I ran PET-MAD-S 1.6+D3(BJ) calculations in UPET for 18 point defects in crystals that contain tellurium and collected their defect formation energy and maximum shift of a host atom in the table below.

```
crystal      crystal structure                                                               defect  defect formation energy (eV)  max. shift of a host atom (Å)
Cd5HgTe6                  P3m1                           Te vacancy (site 1 of 6), cell of 35 atoms                           1.7                           2.03
GaTeCl                    Pnnm                                    Te interstitial, cell of 25 atoms                           1.7                           1.99
Ga8Te2Se5S                  Pm                                     S interstitial, cell of 33 atoms                           1.3                           1.15
ZnCdTe2                     Cm                           Te vacancy (site 4 of 4), cell of 31 atoms                           3.1                           0.93
Sb4Te3S3                     –                    Te vacancy (6-fold site), sheet, cell of 19 atoms                           1.3                           0.89
Zn4TeSe2S                 P3m1                                         Te vacancy, cell of 31 atoms                           2.9                           0.68
InSb3Te3Se3                 P1                    Se-on-Sb antisite (site 3 of 3), cell of 30 atoms                           1.2                           0.49
Sb4Te3Se3                 C2/m                           Te vacancy (6-fold site), cell of 29 atoms                           1.7                           0.35
Bi3SbTe6                     –                    Te vacancy (site 5 of 6), sheet, cell of 19 atoms                           1.5                           0.26
Mo4Te3S5                    Cm                     Te-on-S antisite (site 5 of 5), cell of 24 atoms                           1.2                           0.23
ZnTe                      Imm2  Zn vacancy, −3% biaxial strain in the (110) plane, cell of 31 atoms                           1.3                           0.21
MgZn6Te7                   R3m                           Zn vacancy (site 6 of 6), cell of 41 atoms                           2.5                           0.20
GaCuTe2                  I-42d                                    Ga interstitial, cell of 33 atoms                           1.5                           0.16
CuAgHgGeTe4                I-4                                  Ge-on-Ag antisite, cell of 32 atoms                           1.1                           0.13
BiSb3Te4Se2                 Pm                    Bi-on-Sb antisite (site 1 of 3), cell of 30 atoms                          -0.4                           0.12
Mo4TeSe4S3                  Cm                    Te-on-Se antisite (site 4 of 4), cell of 24 atoms                           0.7                           0.09
BiSb3Te5Se                 R3m                    Se-on-Te antisite (site 4 of 5), cell of 30 atoms                          -0.1                           0.06
ZnCd2HgTe4                P3m1                    Hg-on-Cd antisite (site 2 of 2), cell of 32 atoms                           0.7                           0.03
```

On the whole, the defect formation energy is higher where the maximum shift of a host atom is larger. One pair that does not fit is the S interstitial in Ga8Te2Se5S (maximum shift of a host atom 1.15 Å, defect formation energy 1.3 eV) and the Zn vacancy in MgZn6Te7 (maximum shift of a host atom 0.20 Å, defect formation energy 2.5 eV). The maximum shift of a host atom of the S interstitial in Ga8Te2Se5S is larger, and still its defect formation energy is lower.

The 3 crystals that contain gallium have a mean maximum shift of a host atom of 1.10 Å, the others one of 0.45 Å. The Te vacancy in Cd5HgTe6 has the largest maximum shift of a host atom in the table, 2.03 Å, and the Hg-on-Cd antisite in ZnCd2HgTe4 has the smallest maximum shift of a host atom, 0.03 Å.

Neutral defects only. The pure elements are the reservoir for the atoms exchanged.